Electron affinity and band gap for a set of films that contain nitrogen

The table lists the electron affinity and band gap of 12 films that contain nitrogen, calculated with HSE06 in the unnamed plane-wave code. All values refer to crystal structures that had been relaxed with r2SCAN in an earlier step.

| crystal | crystal structure | film | electron affinity (eV) | band gap (eV) |
|---|---|---|---|---|
| MgZn2N2(11-20) | P-3m1 | 5.0 Å | 4.474 | 0.7 |
| MgMoN2(11-20) | P6_3/mmc | 4.3 Å | 3.654 | 0.5 |
| CdCN2(10-10) | R-3m | 6.1 Å | 4.283 | 1.6 |
| Sc2InN3(010) | Immm | 9.2 Å | 2.154 | 2.4 |
| MgGa2SiN4(100) | I-42m | 4.5 Å | 5.855 | 0.3 |
| Al3GaP2N2(11-20) | P3m1 | 7.0 Å | 3.468 | 2.3 |
| Sc2GaN3(100) | Cmc2_1 | 10.7 Å | 1.568 | 1.9 |
| AlN(110) | zinc blende | 18.6 Å | 2.329 | 4.0 |
| YSc4N5(100) | C2/m | 18.8 Å | 3.124 | 1.2 |
| GaIn5N6(10-10) | P31m | 5.2 Å | 4.354 | 1.2 |
| ScInN2(11-20) | R-3m | 11.5 Å | 3.237 | 1.3 |
| GaAlN2(11-20) | R3m | 6.3 Å | 3.162 | 3.2 |

AlN(110) and MgGa2SiN4(100) mark the two ends of the band gap range, at 4.0 eV and 0.3 eV respectively. Band gap and electron affinity are negatively correlated in this set: crystals whose band gap is larger mostly have a smaller electron affinity. Compared with YSc4N5(100), Al3GaP2N2(11-20) combines a larger band gap (2.3 eV versus 1.2 eV) with a larger electron affinity (3.468 eV versus 3.124 eV), contrary to the tendency stated above. Separating the 3 crystals that contain aluminium from the others gives mean band gaps of 3.2 eV and 1.2 eV, respectively.